# Table: density and mean nearest-neighbour distance of crystals of space group P6_3mc that contain carbon

This table covers 14 crystals of space group P6_3mc that contain carbon. It shows density and mean nearest-neighbour distance. These were computed with SevenNet-0, using SevenNet. The mean atomic mass does not depend on the method. It follows from the formula.

| crystal | density (g/cm³) | mean nearest-neighbour distance (Å) | mean atomic mass (u) |
|---|---|---|---|
| WSiC2 | 8.46 | 1.9185 | 59.0 |
| LaNbInC | 7.55 | 2.5268 | 89.7 |
| HfSiC2 | 7.47 | 1.9354 | 57.6 |
| TiNbInC | 7.10 | 2.3736 | 66.9 |
| YNbInC | 6.89 | 2.4929 | 77.2 |
| ScNbInC | 6.46 | 2.4266 | 66.2 |
| HfSi2C3 | 6.18 | 1.9241 | 45.1 |
| TiNbAlC | 5.20 | 2.3226 | 44.9 |
| NbSiC2 | 4.88 | 1.9338 | 36.3 |
| ZrSiC2 | 4.52 | 1.9496 | 35.8 |
| TiC | 4.16 | 2.0791 | 29.9 |
| ZrSi2C3 | 4.12 | 1.9325 | 30.6 |
| SiC | 3.17 | 1.8944 | 20.0 |
| SiCO4 | 2.10 | 1.4161 | 17.3 |

LaNbInC has the largest mean nearest-neighbour distance, at 2.5268 Å. SiCO4 has the smallest, at 1.4161 Å. Compare mean nearest-neighbour distance and mean atomic mass. In most cases, the crystal with the larger mean nearest-neighbour distance also has the higher mean atomic mass. The tendency does not hold for TiC and WSiC2. The mean nearest-neighbour distance is 2.0791 Å for TiC and 1.9185 Å for WSiC2. The mean atomic mass is 29.9 u for TiC and 59.0 u for WSiC2, so lower for TiC. Compare WSiC2 and SiC. The mean nearest-neighbour distance is almost equal (1.9185 Å, 1.8944 Å). The mean atomic mass is not (59.0 u, 20.0 u). Now a series with one element going down a group: ScNbInC 2.4266 Å, YNbInC 2.4929 Å, LaNbInC 2.5268 Å. The mean nearest-neighbour distance rises at each step.